Computed maximum atomic spin moment, maximum gap near the Fermi level and defect formation energy for point defects in crystals that contain arsenic

For 6 point defects in crystals that contain arsenic, the maximum atomic spin moment, maximum gap near the Fermi level and defect formation energy given below were obtained from PBE calculations carried out in VASP.

| crystal | crystal structure | defect | max. spin moment of an atom (μB) | max. gap near the Fermi level (eV) | defect formation energy (eV) |
|---|---|---|---|---|---|
| Tl2SnAs2S6 | P-3 | S-on-Tl antisite, cell of 33 atoms | 0.3 | 0.296 | 1.93 |
| Al2GaBAs4 | Pm | As vacancy (site 4 of 4), cell of 31 atoms | 0.1 | 0.418 | 3.01 |
| AlInSbAs | Pmm2 | Sb vacancy, cell of 31 atoms | 0.0 | 0.440 | 2.32 |
| Al5As3P2 | R3m | Al-on-P antisite (site 2 of 2), cell of 70 atoms | 0.2 | 0.528 | 4.09 |
| Al6SbAs5 | P3m1 | Al vacancy (site 4 of 6), cell of 35 atoms | 0.1 | 0.540 | 3.23 |
| Al3GaAs2P2 | Pmm2 | Al vacancy (site 2 of 3), cell of 31 atoms | 0.1 | 1.077 | 3.83 |

The highest defect formation energy in the table belongs to the Al-on-P antisite in Al5As3P2 (4.09 eV), the lowest defect formation energy to the S-on-Tl antisite in Tl2SnAs2S6 (1.93 eV). A higher defect formation energy is, for most entries, accompanied by a larger maximum gap near the Fermi level. Compared with the Sb vacancy in AlInSbAs, the As vacancy in Al2GaBAs4 combines a higher defect formation energy (3.01 eV versus 2.32 eV) with a smaller maximum gap near the Fermi level (0.418 eV versus 0.440 eV), contrary to the tendency stated above. All defects considered are neutral. Their energies are given for exchange of atoms with the pure elements.